Below are 6 point defects in crystals that contain nickel. The columns give their maximum shift of a host atom, outward shift of the neighbours and defect formation energy. These values come from LDA calculations in Quantum ESPRESSO.

\begin{tabular}{lrrrrr}
\hline
crystal & crystal structure & defect & max. shift of a host atom (Å) & mean outward shift of neighbours (Å) & defect formation energy (eV) \\
\hline
NiSi2 & fluorite & Ni vacancy, cell of 23 atoms & 0.09 & -0.092 & 1.1 \\
Co3NiSi8 & Pm-3m & Si-on-Co antisite, cell of 24 atoms & 0.13 & 0.130 & 3.3 \\
ScNiSb & half-Heusler & Sc-on-Ni antisite, cell of 24 atoms & 0.24 & 0.156 & 4.5 \\
Ni & fcc & Ni vacancy, cell of 26 atoms & 0.03 & -0.028 & 1.8 \\
ZrNi5 & F-43m & Ni vacancy (6-fold site), cell of 23 atoms & 0.07 & -0.058 & 1.4 \\
Al4Ni2AgRu & P4/mmm & Ni vacancy (site 1 of 2), cell of 31 atoms & 0.08 & -0.010 & 1.2 \\
\hline
\end{tabular}

Of all crystals here, the Sc-on-Ni antisite in ScNiSb has the largest outward shift of the neighbours. Its value is 0.156 Å. The smallest outward shift of the neighbours is that of the Ni vacancy in NiSi2, at −0.092 Å. The outward shift of the neighbours mostly grows with the defect formation energy. A few crystals may break this pattern. The Ni vacancy in Ni and the Ni vacancy in Al4Ni2AgRu go against this tendency. The Ni vacancy in Ni has the higher defect formation energy, 1.8 eV against 1.2 eV. Yet its outward shift of the neighbours is smaller, −0.028 Å against −0.010 Å. All defects here carry no charge. The energies refer to exchange of atoms with the pure elements.